Below are the volume per atom and effective hole mass of 14 crystals that contain arsenic, all computed with PBE+D3(BJ) using GPAW 26.7.0.

| crystal | structure | volume per atom (Å³) | hole mass (mₑ) |
|---|---|---|---|
| Al2AsPSe4S4 | P-4 | 25.316 | 0.898 |
| Ge2AsP | Cm | 21.299 | 0.309 |
| Al3As2P | P3m1 | 21.947 | 0.278 |
| Sb2AsPS6 | Cm | 24.323 | 0.757 |
| NaBiAsBr | R3m | 27.716 | 0.434 |
| Si2AsP | Cm | 20.658 | 0.465 |
| Si3Ge3As2P4 | Cm | 20.446 | 0.315 |
| Al2Ga3As3P2 | Cm | 21.977 | 0.199 |
| AlAsSe2S2 | P-4 | 25.885 | 0.638 |
| SbAsI6 | R3 | 38.322 | 0.933 |
| AsPBr4N2 | Cm | 28.296 | 1.885 |
| Al4SbAsP2 | Pmm2 | 22.862 | 0.368 |
| Ga3As2P | Cm | 22.282 | 0.136 |
| HfAsI | P3m1 | 27.379 | 1.213 |

Of all entries, SbAsI6 has the largest volume per atom (38.322 Å³) and Si3Ge3As2P4 the smallest volume per atom (20.446 Å³). On the whole, the effective hole mass is larger where the volume per atom is larger. Compare Ga3As2P and Si2AsP: the volume per atom of Ga3As2P is larger (22.282 Å³ against 20.658 Å³), but its effective hole mass is smaller (0.136 mₑ against 0.465 mₑ). The 10 crystals that contain phosphorus have a mean volume per atom of 22.941 Å³, the others one of 29.826 Å³. NaBiAsBr and HfAsI have nearly the same volume per atom (27.716 Å³ and 27.379 Å³) but clearly different effective hole mass: 0.434 mₑ against 1.213 mₑ.